These are my SevenNet-l3i5 results from SevenNet 0.13.0 for 10 point defects in crystals that contain silicon, listing the distance to the site's neighbours and change in volume per atom of each.

```
crystal	crystal structure	defect	mean distance to neighbours (Å)	change in volume (%)
HfTi2SiO8	Pm	12.5% F	2.52	8.408
Si5SnN8	Pm	In-doped, cell of 28 atoms	2.09	5.913
TiSi2	Fddd	25% Ga	2.72	4.317
SiN2	Pa-3	Sn-doped, cell of 48 atoms	2.10	2.363
EuCo9Si2	I4_1/amd	Pt-doped, cell of 24 atoms	2.66	1.927
Si4Ge5Sn	I-4m2	12.5% Al	2.51	1.264
SiSn3O8	R-3	N-doped, cell of 24 atoms	2.01	0.597
Cu2HgSiTe4	I-42m	Ge-doped, cell of 40 atoms	2.66	0.514
Si2Ge	Cm	6.25% Ga	2.43	0.276
PdPtSiGe	P2_1/m	25% Cu	2.71	-1.558
```

As far as I can tell, the change in volume per atom doesn't follow the distance to the site's neighbours here, in either direction. I find almost equal distance to the site's neighbours values for TiSi2 with 25% Ga and PdPtSiGe with 25% Cu, 2.72 Å and 2.71 Å, but a clear gap in the change in volume per atom, 4.317 % against −1.558 %.